### Crystals of the Cu3Au type: elastic constant C44 and mean nearest-neighbour distance

For 11 crystals of the Cu3Au type, the elastic constant C44 and mean nearest-neighbour distance below were calculated with PET-OMat-S using UPET.

```
crystal  C44 (GPa)  mean nearest-neighbour distance (Å)
PrTl3           22                               3.4435
Mg3Bi            6                               3.2725
CoPt3          102                               2.7452
YTl3            19                               3.3803
VRh3           191                               2.6873
Sc3Zn           40                               3.1183
ZrIr3          200                               2.8123
YAl3            55                               3.0153
YGa3            31                               3.0355
YIn3            22                               3.2960
V3Zn            75                               2.6786
```

- ZrIr3 has the highest elastic constant C44 in the table (200 GPa), Mg3Bi the lowest elastic constant C44 (6 GPa).
- Mean nearest-neighbour distance and elastic constant C44 tend to run opposite ways: a larger mean nearest-neighbour distance mostly means a lower elastic constant C44.
- The tendency fails for ZrIr3 compared with V3Zn: mean nearest-neighbour distance 2.8123 Å against 2.6786 Å, yet elastic constant C44 200 GPa against 75 GPa, so its elastic constant C44 is higher despite its larger mean nearest-neighbour distance.
- The same reversal holds for PrTl3 relative to Mg3Bi: a larger mean nearest-neighbour distance (3.4435 Å against 3.2725 Å) together with a higher elastic constant C44 (22 GPa against 6 GPa).
- Down the group, the elastic constant C44 decreases step by step: YAl3 55 GPa, YGa3 31 GPa, YIn3 22 GPa, YTl3 19 GPa.
- The elastic constant C44 averages 32 GPa among the 4 crystals that contain yttrium and 91 GPa among the others.